## Results for crystals of three elements: formation energy and mean nearest-neighbour distance

We calculated formation energy and mean nearest-neighbour distance for 18 crystals of three elements with MACE-MPA-0 in MACE 0.3.16, and the results are collected in the table below. The mean atomic mass in the table is not a calculated result. It follows directly from the formula.

```
crystal            mean atomic mass (u)  formation energy (eV/atom)  mean nearest-neighbour distance (Å)
Zn2Cd3O5 (R-3m)                   54.80                     −1.2319                               2.2672
ScB3N4 (P-43m)                    16.68                     −0.6826                               1.6930
ZrTiN2 (C2/m)                     41.78                     −1.6986                               2.1661
SnSO5 (Pnma)                      32.97                     −1.4631                               1.6050
TiFeCo2 (Heusler)                 55.39                     −0.2161                               2.5173
Ti2SnO6 (C2)                      34.49                     −2.6100                               1.8367
ZnSnO3 (Cm)                       46.42                     −1.5376                               1.9881
Mn3CrTe4 (C2/m)                   90.90                     −0.1273                               2.8474
Mn3AlPt4 (Im-3m)                 121.51                     −0.5457                               2.6869
Al3Ni9C (P4/mmm)                  47.78                     −0.3663                               2.2348
LaRhSb (P-62m)                   121.19                     −0.9709                               2.9394
GaAlN2 (Cm)                       31.18                     −0.9972                               1.9172
YAlO3 (R32)                       32.78                     −3.2418                               2.0271
Ni5Pt3Si4 (P3m1)                  82.59                     −0.5012                               2.3867
YB5C (P4mm)                       22.14                     −0.3390                               1.7899
MgSiN2 (Pna2_1)                   20.10                     −1.2378                               1.8370
Cu2GeTe3 (Imm2)                   97.09                     −0.1216                               2.5958
ScGaN2 (P-4m2)                    35.67                     −1.0019                               2.0253
```

Sorting by mean nearest-neighbour distance mostly sorts by mean atomic mass as well: crystals with a larger mean nearest-neighbour distance generally show a higher mean atomic mass. MgSiN2 and SnSO5 are a case where it does not hold. MgSiN2 has 1.8370 Å for mean nearest-neighbour distance and SnSO5 has 1.6050 Å, yet the mean atomic mass of MgSiN2 is lower, at 20.10 u against 32.97 u. For mean nearest-neighbour distance, the range runs from 1.6050 Å for SnSO5 up to 2.9394 Å for LaRhSb.